For 9 crystals of space group P4/mmm that contain chlorine, the formation energy and band gap were calculated with PBEsol in Quantum ESPRESSO. The results are listed in the table below. The mean atomic mass follows from the formula of each crystal and therefore does not depend on the calculations.

```
crystal	mean atomic mass (u)	formation energy (eV/atom)	band gap (eV)
CsSnIBrCl	98.8	-1.28	0.000
Y2PBr2Cl	67.3	-1.67	0.000
LiAgCl2	46.4	-1.13	1.170
RbAgCl2	66.1	-1.04	1.325
K2PtCl4	59.3	-1.39	1.839
Cs3KIBrCl2	89.4	-1.86	4.101
BaSrLi2Cl6	45.2	-2.21	4.175
CsRbClF	68.2	-2.24	4.498
CsRbBa2Cl6	70.6	-2.27	4.517
```

With some exceptions, the crystals with higher formation energies are those with smaller band gaps. The tendency does not hold for RbAgCl2 and Y2PBr2Cl. The formation energy of RbAgCl2, −1.04 eV/atom, is higher than that of Y2PBr2Cl, −1.67 eV/atom, but its band gap, 1.325 eV, is larger than the 0.000 eV of Y2PBr2Cl. No crystal in the table exceeds the formation energy of RbAgCl2, which is −1.04 eV/atom, and none falls below that of CsRbBa2Cl6, which is −2.27 eV/atom. Of the crystals in the table, 4 contain caesium. Their mean formation energy is −1.91 eV/atom, against −1.49 eV/atom for the remaining crystals. These calculations say nothing about whether each crystal can be made. Some of the crystals exist only on paper.